The table lists the density and volume per atom of 16 crystals of space group I4/mmm, calculated with PBEsol in VASP. Mean atomic mass is fixed by the formula and is not a result of the calculations.

\begin{tabular}{lrrr}
\hline
crystal & density (g/cm³) & volume per atom (Å³) & mean atomic mass (u) \\
\hline
Hf2SnO6 & 9.9 & 10.7 & 63.5 \\
Ta2Nb2CN3 & 11.8 & 10.6 & 75.2 \\
LaRh2B2C & 8.3 & 12.7 & 63.1 \\
Na2La2Ti3O10 & 5.0 & 12.3 & 36.9 \\
Ga2Cu2SeS3 & 5.7 & 16.0 & 55.2 \\
Cu3BrCl2 & 5.7 & 16.6 & 56.9 \\
MgGe2SeS2 & 4.4 & 19.5 & 52.1 \\
Cu3Pt & 12.9 & 12.4 & 96.4 \\
Mg2Ag & 4.5 & 19.1 & 52.2 \\
Zr4CrC2N3 & 6.9 & 11.7 & 48.3 \\
CoNi2Ge6 & 7.6 & 14.9 & 68.0 \\
Zr2Hf3O10 & 9.1 & 10.7 & 58.5 \\
TiMoGe & 7.6 & 15.7 & 72.1 \\
La2AuO4 & 8.5 & 15.0 & 77.0 \\
AlTc2 & 9.0 & 13.7 & 73.7 \\
BaNb2PbO6 & 7.8 & 13.3 & 62.6 \\
\hline
\end{tabular}

On the whole, the volume per atom is smaller where the density is higher. Compare La2AuO4 and Na2La2Ti3O10: the density of La2AuO4 is higher (8.5 g/cm³ against 5.0 g/cm³), but its volume per atom is larger (15.0 Å³ against 12.3 Å³). Heavier atoms on average (77.0 u for La2AuO4, 36.9 u for Na2La2Ti3O10) explain why La2AuO4 is denser than Na2La2Ti3O10 even though each of its atoms takes up more room.